Listed below are 11 arsenic-doped crystals that contain molybdenum with their change in volume per atom, substitution energy and distance to the site's neighbours, each worked out in UPET with PET-OMat-S.

```json
[
  {"crystal": "Mo3Si", "crystal structure": "Pm-3n", "defect": "As-doped, cell of 32 atoms", "change in volume (%)": 0.35, "substitution energy (eV)": 1.0, "mean distance to neighbours (Å)": 2.764},
  {"crystal": "AlMo6Si", "crystal structure": "Pm-3", "defect": "As-doped, cell of 32 atoms", "change in volume (%)": 0.38, "substitution energy (eV)": 0.8, "mean distance to neighbours (Å)": 2.778},
  {"crystal": "Al5Mo", "crystal structure": "R-3c", "defect": "As-doped, cell of 48 atoms", "change in volume (%)": 0.41, "substitution energy (eV)": 0.9, "mean distance to neighbours (Å)": 2.825},
  {"crystal": "TaWMo3P5", "crystal structure": "P3m1", "defect": "As-doped, cell of 40 atoms", "change in volume (%)": 0.56, "substitution energy (eV)": 0.9, "mean distance to neighbours (Å)": 2.556},
  {"crystal": "W3MoSi8", "crystal structure": "Cmmm", "defect": "As-doped, cell of 36 atoms", "change in volume (%)": 0.61, "substitution energy (eV)": 1.1, "mean distance to neighbours (Å)": 2.662},
  {"crystal": "TiMoP2", "crystal structure": "Imm2", "defect": "As-doped, cell of 36 atoms", "change in volume (%)": 0.72, "substitution energy (eV)": 0.7, "mean distance to neighbours (Å)": 2.549},
  {"crystal": "W2MoSi6", "crystal structure": "Immm", "defect": "As-doped, cell of 27 atoms", "change in volume (%)": 0.84, "substitution energy (eV)": 1.1, "mean distance to neighbours (Å)": 2.662},
  {"crystal": "TaNbMoP3", "crystal structure": "R3", "defect": "As-doped, cell of 24 atoms", "change in volume (%)": 0.91, "substitution energy (eV)": 0.9, "mean distance to neighbours (Å)": 2.575},
  {"crystal": "Pt2MoSi3", "crystal structure": "Pmc2_1", "defect": "As-doped, cell of 24 atoms", "change in volume (%)": 1.00, "substitution energy (eV)": 1.0, "mean distance to neighbours (Å)": 2.660},
  {"crystal": "MoSiC2", "crystal structure": "P3m1", "defect": "As-doped, cell of 32 atoms", "change in volume (%)": 3.29, "substitution energy (eV)": 0.6, "mean distance to neighbours (Å)": 2.452},
  {"crystal": "MoN", "crystal structure": "P6_3/mmc", "defect": "As-doped, cell of 32 atoms", "change in volume (%)": 4.20, "substitution energy (eV)": 4.0, "mean distance to neighbours (Å)": 2.397}
]
```

Looking down the substitution energy column, the largest value belongs to As-doped MoN (4.0 eV) and the smallest to As-doped MoSiC2 (0.6 eV). We looked for a connection between the substitution energy and the change in volume per atom in these data, but there is no clear one. The defects are neutral, and their energies are given for atoms exchanged with the pure elements.